The density and volume per atom given here for 9 crystals that contain manganese came from CHGNet 0.3.0 calculations run in the chgnet package.

```
crystal            density (g/cm³)  volume per atom (Å³)
LaMn2Si2 (I4/mmm)             5.95                  17.0
LiMnO2 (P-1)                  4.03                   9.7
LaMnSi (P4/nmm)               5.96                  20.6
Mn2FeNi (P2/m)                8.70                  10.7
NaMnO2 (P-1)                  4.04                  11.3
Th2MnN3 (Immm)               10.73                  14.5
MnGaNi2 (Heusler)             8.29                  12.1
Mn3CoSi4 (R3)                 6.23                  11.2
CsMnI3 (P6_3/mmc)             4.45                  42.4
```

Across these crystals, the density and the volume per atom varied without any clear relation to each other. To convert to g/cm³, the ratio of mean atomic mass (in u) to volume per atom (in Å³) was multiplied by 1.6605. This ratio is the density. Of all entries, CsMnI3 had the largest volume per atom, at 42.4 Å³, and LiMnO2 the smallest, at 9.7 Å³.